The table below lists the surface energy and mean nearest-neighbour distance of 13 films with (100) faces, as calculated with PBEsol in the unnamed code.

| crystal | crystal structure | film | surface energy (J/m²) | mean nearest-neighbour distance (Å) |
|---|---|---|---|---|
| GaAg2BS4(100) | I-4 | 11.0 Å | 0.729 | 2.108 |
| PdSi(100) | Pnma | 13.9 Å | 1.819 | 2.413 |
| BaSrCa2Sb2O(100) | I4mm | 7.2 Å | 0.949 | 2.742 |
| AgAu3(100) | I4/mmm | 4.1 Å | 1.217 | 2.815 |
| SiO2(100) | Pna2_1 | 12.7 Å | 2.043 | 1.588 |
| LaCuAuGe2(100) | I-4m2 | 8.5 Å | 1.305 | 2.612 |
| TiWO4(100) | I-4m2 | 3.9 Å | 0.896 | 1.848 |
| Sc2O3(100) | C2/m | 5.6 Å | 0.924 | 2.021 |
| LiGeBO4(100) | I-4 | 6.8 Å | 1.243 | 1.601 |
| Al2Ga3Sb4As(100) | Imm2 | 6.4 Å | 0.627 | 2.594 |
| HfGeSe(100) | P4/nmm | 3.7 Å | 0.960 | 2.566 |
| Cu2PS4(100) | I-42m | 13.3 Å | 0.359 | 2.104 |
| AlCuAg(100) | Imm2 | 7.6 Å | 1.499 | 2.549 |

At the extremes of the table are SiO2(100), whose surface energy of 2.043 J/m² is the highest surface energy listed, and Cu2PS4(100), whose surface energy of 0.359 J/m² is the lowest surface energy. Within this set of crystals, the mean nearest-neighbour distance does not appear to depend on the surface energy in any systematic way.